# Crystals that contain iron: Debye temperature and Young's modulus

For this table we took 9 crystals that contain iron and ran PBEsol calculations in GPAW to get their Debye temperature and Young's modulus. Unlike the other columns, the mean atomic mass needed no calculation, since the formula fixed it.

```json
[
  {"crystal": "Fe3Ag (Cu3Au type)", "mean atomic mass (u)": 68.85, "elastic Debye temperature (K)": 376.08, "Young's modulus (GPa)": 166.56},
  {"crystal": "FeRu (P4/mmm)", "mean atomic mass (u)": 78.46, "elastic Debye temperature (K)": 593.80, "Young's modulus (GPa)": 464.90},
  {"crystal": "VFeSb (half-Heusler)", "mean atomic mass (u)": 76.18, "elastic Debye temperature (K)": 383.78, "Young's modulus (GPa)": 178.11},
  {"crystal": "TiFeTe (half-Heusler)", "mean atomic mass (u)": 77.10, "elastic Debye temperature (K)": 423.63, "Young's modulus (GPa)": 211.11},
  {"crystal": "TaFe (CsCl type)", "mean atomic mass (u)": 118.40, "elastic Debye temperature (K)": 323.32, "Young's modulus (GPa)": 206.22},
  {"crystal": "Fe3Cu (Cu3Au type)", "mean atomic mass (u)": 57.77, "elastic Debye temperature (K)": 461.88, "Young's modulus (GPa)": 214.66},
  {"crystal": "Fe4N (Pm-3m)", "mean atomic mass (u)": 47.48, "elastic Debye temperature (K)": 457.21, "Young's modulus (GPa)": 181.43},
  {"crystal": "TiAlFeCo (F-43m)", "mean atomic mass (u)": 47.41, "elastic Debye temperature (K)": 651.22, "Young's modulus (GPa)": 331.86},
  {"crystal": "Fe3Ge2 (P-6m2)", "mean atomic mass (u)": 62.56, "elastic Debye temperature (K)": 438.92, "Young's modulus (GPa)": 199.42}
]
```

We saw Young's modulus follow Debye temperature in the main, so that a higher Debye temperature usually went with a higher Young's modulus. An exception we marked was VFeSb. Its Debye temperature of 383.78 K was higher than the 323.32 K of TaFe, but its Young's modulus of 178.11 GPa came out lower than the 206.22 GPa of TaFe. Of all the crystals, FeRu had the highest Young's modulus, 464.90 GPa, and Fe3Ag had the lowest Young's modulus, 166.56 GPa.